Lattice parameter a, density of states at the Fermi level and density of states near the Fermi level for a set of crystals of the NiAs type

The table lists the lattice parameter a, density of states at the Fermi level and density of states near the Fermi level of 11 crystals of the NiAs type. All values were calculated with r2SCAN in the unnamed plane-wave code.

```
crystal	a (Å)	DOS at the Fermi level (states/eV per atom)	DOS within 0.2 eV of the Fermi level (states/eV per atom)
AlP	3.5930	0.119	0.1
GeTe	4.1592	0.143	0.1
AuSn	4.3575	0.313	0.3
SiGe	3.7753	0.331	0.3
RhSn	3.9128	0.332	0.4
RhPb	4.0472	0.338	0.4
PtSn	4.1412	0.345	0.3
GaAs	3.7404	0.367	0.4
MoP	3.2289	0.428	0.4
NiTe	3.9923	0.568	0.6
CoTe	3.8664	0.699	0.7
```

The density of states at the Fermi level is highest for CoTe and lowest for AlP. Crystals with a higher density of states near the Fermi level mostly have a higher density of states at the Fermi level as well. Compare RhSn and PtSn. The density of states near the Fermi level is 0.4 states/eV per atom for RhSn and 0.3 states/eV per atom for PtSn. The density of states at the Fermi level of RhSn, 0.332 states/eV per atom, is nevertheless lower than that of PtSn, 0.345 states/eV per atom. Averaged over the 3 crystals that contain tellurium, the density of states at the Fermi level is 0.470 states/eV per atom. The other crystals average 0.322 states/eV per atom.